The data set covers 10 crystals of two elements. For each of them the table gives the density and mean nearest-neighbour distance, calculated with rSCAN in VASP 6.6.1.

```
crystal              density (g/cm³)  mean nearest-neighbour distance (Å)
ScN (zinc blende)                3.4                               2.1103
NiCu (CsCl type)                 9.3                               2.4188
AcN (wurtzite)                   8.0                               2.5409
TaGe (Cmmm)                     10.9                               2.5953
NbAs (I4_1md)                    7.9                               2.6283
VMo (CsCl type)                  8.5                               2.6465
NbRu (CsCl type)                10.2                               2.7342
Na2S (antifluorite)              1.9                               2.8112
AuSn (P4/mmm)                   12.1                               3.0444
AlIn3 (Cu3Au type)               6.4                               3.2429
```

Knowing the mean nearest-neighbour distance of a crystal in this table tells little about its density.